### Results for point defects in crystals that contain aluminium: outward shift of the neighbours, maximum shift of a host atom and defect formation energy

Each row below is one of 8 point defects in crystals that contain aluminium, with its outward shift of the neighbours, maximum shift of a host atom and defect formation energy as calculated by MACE 0.3.16 using MACE-MPA-0.

```
crystal        crystal structure                                             defect  mean outward shift of neighbours (Å)  max. shift of a host atom (Å)  defect formation energy (eV)
Al8AsP7                      R3m         Al vacancy (site 4 of 8), cell of 47 atoms                                -0.150                           0.19                           4.0
Al2AsP                        Cm         As vacancy (site 3 of 3), cell of 47 atoms                                -0.353                           0.38                           3.3
AlInSbP                    P-4m2         P vacancy (next to 4 Al), cell of 31 atoms                                -0.393                           0.48                           3.1
Al2Ga2InAs5                  R3m         Ga vacancy (site 2 of 2), cell of 29 atoms                                -0.235                           0.29                           2.8
NbAlRu2                   P4/mmm                       Ru vacancy, cell of 31 atoms                                -0.025                           0.06                           2.2
ScAl2In3N6                  P3m1          N vacancy (site 2 of 6), cell of 35 atoms                                -0.094                           0.19                           1.2
Ti3Al5Co4                     Pm  Al-on-Ti antisite (site 2 of 3), cell of 24 atoms                                 0.005                           0.05                           0.5
Al3Ga2InAs2P4                 P1  Ga-on-Al antisite (site 2 of 3), cell of 36 atoms                                 0.012                           0.02                           0.3
```

There is a general trend in the table for the maximum shift of a host atom to be smaller where the outward shift of the neighbours is larger.

Defect energies are given for neutral defects, with atoms exchanged with the pure elements.